In what follows, 11 crystals of the CsCl type are compared by their net spin moment per atom and lattice parameter a, all calculated with r2SCAN in GPAW 26.7.0.

\begin{tabular}{lrr}
\hline
crystal & net moment per atom (μB) & a (Å) \\
\hline
MgMn & 0.000 & 3.28 \\
ZrCo & 0.493 & 3.21 \\
AuIr & 0.515 & 3.18 \\
TiAg & 0.565 & 3.27 \\
CoMo & 1.213 & 3.00 \\
MnRu & 1.563 & 3.00 \\
MnCo & 2.016 & 2.85 \\
MnRh & 2.090 & 3.04 \\
FeRh & 2.197 & 3.00 \\
MnNi & 2.402 & 2.93 \\
FeCo & 2.420 & 2.84 \\
\hline
\end{tabular}

- Crystals with a larger net spin moment per atom mostly have a smaller lattice parameter a.
- One exception is MnRh: its net spin moment per atom is larger than that of CoMo (2.090 μB against 1.213 μB), yet its lattice parameter a, 3.04 Å, is larger than that of CoMo, 3.00 Å.
- Between FeCo and MgMn lies the full spread in lattice parameter a, from 2.84 Å to 3.28 Å.